What follows is a set of 6 crystals that contain strontium, with the effective electron mass and band gap of each worked out by calculation with TASK in VASP. Before any of these values were calculated, the structures were relaxed using r2SCAN.

```
crystal,electron mass (mₑ),band gap (eV)
SrGaBO4 (Pnma),0.47,5.9
SrNiO3 (P6_3/mmc),1.61,1.6
BaSrSn (half-Heusler),0.83,1.0
BaSrSi (half-Heusler),0.98,0.9
BaSrGe (half-Heusler),0.92,0.8
SrCaSb (I4/mmm),0.75,0.8
```

In this table, the effective electron mass does not rise or fall in any consistent way with the band gap. SrNiO3 has the largest effective electron mass in the table, 1.61 mₑ, and SrGaBO4 the smallest effective electron mass, 0.47 mₑ.